The minimum direct gap, electron affinity and ionisation energy of 10 films with (010) faces appear in the table that follows. They come from calculations with PBE, carried out in CP2K. The crystal structures had been relaxed beforehand with r2SCAN.

```
crystal          crystal structure    film  minimum direct gap (eV)  electron affinity (eV)  ionisation energy (eV)
BaCSNCl(010)                P2_1/m   7.0 Å                     3.91                     1.6                     5.4
KCSN(010)                     Pbcm   6.6 Å                     4.37                     1.7                     6.1
Y2O3(010)                     Pccn  18.2 Å                     2.16                     1.8                     3.9
Li3Al2GaO6(010)               C2/m   8.5 Å                     3.44                     2.6                     6.1
YGaIn2N4(010)                   Cm   3.6 Å                     1.48                     2.7                     4.2
LuScAlN3(010)                 Imm2   6.8 Å                     0.69                     2.9                     3.6
YNbO4(010)                    Imm2   9.9 Å                     3.43                     3.2                     6.6
OsP2(010)                     Pnnm  11.8 Å                     0.61                     4.8                     5.3
NbVO5(010)                      Cm   5.5 Å                     1.94                     4.9                     6.7
ZrGeO4(010)                   Cmmm   6.7 Å                     1.76                     5.8                     7.5
```

No crystal in the table exceeds the minimum direct gap of KCSN(010), which is 4.37 eV, and none falls below that of OsP2(010), which is 0.61 eV. The minimum direct gap and the electron affinity broadly move in opposite directions: the crystals with a larger minimum direct gap are, for the most part, those with a smaller electron affinity. Compare NbVO5(010) with LuScAlN3(010): NbVO5(010) has the larger minimum direct gap, 1.94 eV as against 0.69 eV, and yet its electron affinity (4.9 eV) is larger than that of LuScAlN3(010) (2.9 eV).